A computational survey of substitution energy and change in volume per atom in thallium-doped crystals

Using PBEsol within the unnamed code, we calculated the substitution energy and change in volume per atom of 9 thallium-doped crystals. The results are collected in the table.

```
crystal      crystal structure                      defect  substitution energy (eV)  change in volume (%)
InBiO3                     R3c  Tl-doped, cell of 40 atoms                      2.38                   1.0
CdCuAgSiS4                 I-4  Tl-doped, cell of 32 atoms                      1.14                   1.5
GaInCuAgSe4                I-4  Tl-doped, cell of 32 atoms                      0.85                   0.6
CdP2                    Pna2_1  Tl-doped, cell of 24 atoms                      1.28                   2.0
InAg2BSe4                  I-4  Tl-doped, cell of 32 atoms                      0.87                   0.6
In4CuAg3Te8                P-4  Tl-doped, cell of 32 atoms                      0.63                   0.5
In2SnBi2                  C2/m  Tl-doped, cell of 30 atoms                     -0.02                   0.3
Y2CdS4                  spinel  Tl-doped, cell of 28 atoms                      1.07                   1.5
MgZnCd2TeS3                 Pm  Tl-doped, cell of 32 atoms                      1.44                   1.6
```

Of all entries, Tl-doped CdP2 shows the largest change in volume per atom, 2.0 %, whereas the change in volume per atom of Tl-doped In2SnBi2, 0.3 %, is the smallest. In general, the substitution energy is higher where the change in volume per atom is larger, although the relation is not strict. A counterexample is given by Tl-doped CdP2 and Tl-doped InBiO3. With a change in volume per atom of 2.0 %, Tl-doped CdP2 exceeds Tl-doped InBiO3 (1.0 %) in this respect, but its substitution energy, 1.28 eV, is lower than the 2.38 eV found for Tl-doped InBiO3. Only neutral defects are treated, and the energies are referenced to the pure elements as the source and sink of exchanged atoms.